The table lists formation energy and bulk modulus for 17 crystals that contain copper. I calculated every value with MACE-MPA-0, running MACE 0.3.16.

```
crystal      structure  formation energy (eV/atom)  bulk modulus (GPa)
CoCu4             C2/m                       0.101                 140
Mn3Cu2AuSn2         Pm                       0.064                  79
Co9Cu             Amm2                       0.045                 186
CoNi2Cu3          Pmmm                       0.015                 170
ZrVCu6            Pmm2                       0.003                 132
LiCuSi2           Cmcm                      -0.067                  68
Cu5Pt             P2/m                      -0.072                 149
Al3Cu           P4/mmm                      -0.090                  99
CuPdSn8           C222                      -0.109                  51
Ni2CuSn           Pmmm                      -0.111                 144
Al2CoCu2          Imm2                      -0.140                 123
CaCu2SnSe4       I-42m                      -0.646                  47
TiMnCu2S4        I-42m                      -0.723                  69
CuSnO2              Pm                      -0.995                  79
SrCuSeO           Cmcm                      -1.334                  53
TaCuO3            R-3c                      -2.144                 205
LiAl10CuO16       P2/m                      -2.918                 205
```

I can't see any clear relation between the bulk modulus and the formation energy in this table.